The table below lists the lattice parameter a and Poisson's ratio of 19 crystals of the Cu3Au type, calculated with PBEsol in VASP.

```
crystal  a (Å)  Poisson's ratio
Mn3Pt     3.59            0.229
RhIr3     3.82            0.246
La3Mg     5.02            0.247
LaGe3     4.38            0.254
SrPb3     4.94            0.261
La3Pb     4.99            0.272
Mg3Ni     4.10            0.280
Mn3Fe     3.44            0.282
Ir3Si     3.79            0.304
Al3Ir     3.84            0.324
FePt3     3.86            0.331
GaPt3     3.89            0.332
Cu3Ag     3.71            0.348
NiMo3     3.83            0.352
Mn3Si     3.54            0.354
Ag3Pd     4.00            0.367
TaPt3     3.95            0.372
MnAg3     4.03            0.374
NiAg3     3.92            0.375
```

I don't see a clear connection between the lattice parameter a and the Poisson's ratio in these results. Although RhIr3 and NiMo3 are close in lattice parameter a (3.82 Å against 3.83 Å), their Poisson's ratios are well apart, at 0.246 and 0.352. For the 4 crystals that contain silver, the average Poisson's ratio is 0.366. For all the others it is 0.296. The Poisson's ratio ranges from 0.229 for Mn3Pt to 0.375 for NiAg3.